## Computed volume per atom, density and formation energy in crystals that contain tantalum

Using VASP with PBE+SOC, I calculated the volume per atom, density and formation energy of 6 crystals that contain tantalum, as listed below. The mean atomic mass did not need a calculation and simply followed from the chemical formula.

```
crystal	structure	mean atomic mass (u)	volume per atom (Å³)	density (g/cm³)	formation energy (eV/atom)
TaW2Mo	F-43m	161	16.38	16.34	-0.10
TaReW2	F-43m	184	16.18	18.85	-0.13
TaNbW2	F-43m	160	16.93	15.73	-0.05
Ta3Ag	Cu3Au type	163	17.99	15.02	0.28
TaCuW2	F-43m	153	15.72	16.16	0.25
TaW3	Ama2	183	16.73	18.17	0.05
```

The formation energy and the density tended to move in opposite directions: where the formation energy was higher, the density was mostly lower. One exception was TaCuW2: its formation energy was higher than that of TaNbW2 (0.25 eV/atom against -0.05 eV/atom), yet its density was higher (16.16 g/cm³ against 15.73 g/cm³). In terms of formation energy, Ta3Ag was at the top with 0.28 eV/atom and TaReW2 at the bottom with -0.13 eV/atom.